# Calculated band gaps of crystals of space group R3c that contain oxygen

This table gives the band gaps of 9 crystals of space group R3c that contain oxygen. The figures were calculated, using LDA within VASP 6.6.1. The geometries used here come from an earlier relaxation with PBEsol. The column of mean atomic masses needs no calculation, since it comes straight from the formula.

```
crystal	mean atomic mass (u)	band gap (eV)
TiCrO3	29.57	0.00
LiNbO3	29.57	3.46
ScInO3	41.55	2.81
MnSnO3	44.33	0.00
NaTaO3	50.39	2.70
TiInO3	42.14	0.00
TiMnO3	30.16	0.33
AlBiO3	56.79	2.83
AlInO3	37.96	2.44
```

The band gap hardly separates ScInO3 (2.81 eV) from AlBiO3 (2.83 eV). The mean atomic mass, by contrast, does: 41.55 u against 56.79 u. Knowing the band gap of a crystal here tells us little about its mean atomic mass. The mean band gap is 0.11 eV among the 3 crystals that contain titanium and 2.37 eV among those that do not.